I've put the minimum direct gaps of 9 crystals of two elements into the table below. The figures come from HSE03 calculations run in the unnamed code. The crystal structures themselves come from an earlier relaxation with PBEsol. Just to be clear, the mean atomic masses are not computed results but are simply derived from the formulae.

```
crystal	mean atomic mass (u)	minimum direct gap (eV)
SiO2 (rutile)	20.0	7.2
Al2O3 (R-3c)	20.4	7.7
TiO2 (P6_222)	26.6	4.9
TiO2 (Pnma)	26.6	4.7
GeO2 (rutile)	34.9	3.3
FeS2 (Pnnm)	40.0	2.4
ZrO2 (P4_2/nmc)	41.1	5.5
SnO2 (Pbca)	50.2	2.8
GaP (zinc blende)	50.3	2.7
```

Of all the crystals here, Al2O3 has the largest minimum direct gap (7.7 eV) and FeS2 the smallest (2.4 eV). Broadly, the higher the mean atomic mass, the smaller the minimum direct gap, though the rule is not strict. The trend breaks down for ZrO2 and TiO2 (Pnma). Although ZrO2 has the higher mean atomic mass of the two (41.1 u and 26.6 u), its minimum direct gap is larger than that of TiO2 (Pnma) (5.5 eV and 4.7 eV).